Here are 7 point defects in crystals that contain aluminium, each with its change in volume per atom, distance to the site's neighbours and density of states near the Fermi level as calculated by r2SCAN. The calculations were run in VASP 6.6.1.

```
crystal      crystal structure                      defect  change in volume (%)  mean distance to neighbours (Å)  DOS within 0.4 eV of the Fermi level (states/eV per atom)
Al3B5As8                    Cm                      10% Si                  2.61                           2.3265                                                       0.11
Al4NiCu                   P3m1  Si-doped, cell of 24 atoms                 -0.80                           2.3725                                                       0.34
Al2Cu             antifluorite                    6.25% Ge                 -0.20                           2.4752                                                       0.26
Al2CuIr                 P4/mmm                    6.25% Zn                  0.00                           2.6077                                                       0.25
AlFe3               Cu3Au type                    16.7% Pd                  4.85                           2.6189                                                       0.53
Zr10AlGaSn6              P-31m                      10% Hf                 -0.41                           3.0282                                                       0.57
La2Al2I               P6_3/mmc                       25% S                 -2.86                           3.1282                                                       0.42
```

The distance to the site's neighbours ranges from 2.3265 Å for Al3B5As8 with 10% Si up to 3.1282 Å for La2Al2I with 25% S. The density of states near the Fermi level and the distance to the site's neighbours are broadly linked, in that crystals with a higher density of states near the Fermi level mostly show a larger distance to the site's neighbours. Compare Si-doped Al4NiCu and Al2CuIr with 6.25% Zn: the density of states near the Fermi level is higher for Si-doped Al4NiCu (0.34 states/eV per atom, against 0.25 states/eV per atom), while the distance to the site's neighbours is smaller (2.3725 Å, against 2.6077 Å).